## Formation energies of crystals of three elements

GPAW calculations at the r2SCAN level gave the formation energies of the 9 crystals of three elements listed here. The column for mean atomic mass is derived from the formula alone.

| crystal | formation energy (eV/atom) | mean atomic mass (u) |
|---|---|---|
| TiRuO4 (P-42_1m) | -2.1728 | 35.5 |
| MgCd3O4 (Pm) | -1.5511 | 53.2 |
| SrGaSi (Pmma) | -0.4876 | 61.8 |
| In2BiP (R3m) | -0.1393 | 117.4 |
| TaNbN2 (Pm) | -1.3592 | 75.5 |
| Lu3ScOs8 (P3m1) | -0.4247 | 174.3 |
| VWN2 (P-6m2) | -0.7544 | 65.7 |
| ZrTiO4 (C2/m) | -3.4717 | 33.8 |
| NiRuGe2 (Pmc2_1) | -0.2879 | 76.3 |

Mean atomic mass and formation energy mostly rise together here. One exception: TaNbN2 has a higher mean atomic mass than SrGaSi (75.5 u against 61.8 u), while its formation energy is lower (-1.3592 eV/atom against -0.4876 eV/atom). The formation energy averages -2.3985 eV/atom over the 3 crystals that contain oxygen and -0.5755 eV/atom over all others. The formation energy ranges from -3.4717 eV/atom for ZrTiO4 to -0.1393 eV/atom for In2BiP.